Results for crystals of space group I4/mmm that contain selenium: c-axis product of resistivity and mean free path, density and Drude plasma energy

This brief records the c-axis product of resistivity and mean free path, density and Drude plasma energy calculated for 6 crystals of space group I4/mmm that contain selenium. All values came from PBEsol calculations run in VASP.

```
crystal   c-axis product of resistivity and mean free path (×10⁻¹⁶ Ω m²)  density (g/cm³)  Drude plasma energy (eV)
KCu2Se2                                                            95.87            5.191                      2.72
RbSe2                                                              10.65            4.119                      2.86
KCo2Se2                                                            41.20            5.534                      3.11
AlCu2Se2                                                           15.60            6.022                      4.26
TlCo2Se2                                                           32.92            8.466                      3.61
TlNi2Se2                                                           18.62            8.351                      4.07
```

The Drude plasma energy mostly rose with the density across the table. TlCo2Se2 (density 8.466 g/cm³, Drude plasma energy 3.61 eV) and AlCu2Se2 (density 6.022 g/cm³, Drude plasma energy 4.26 eV) did not fit: the crystal with the higher density had the lower Drude plasma energy. The highest density in the table belonged to TlCo2Se2 (8.466 g/cm³), the lowest to RbSe2 (4.119 g/cm³).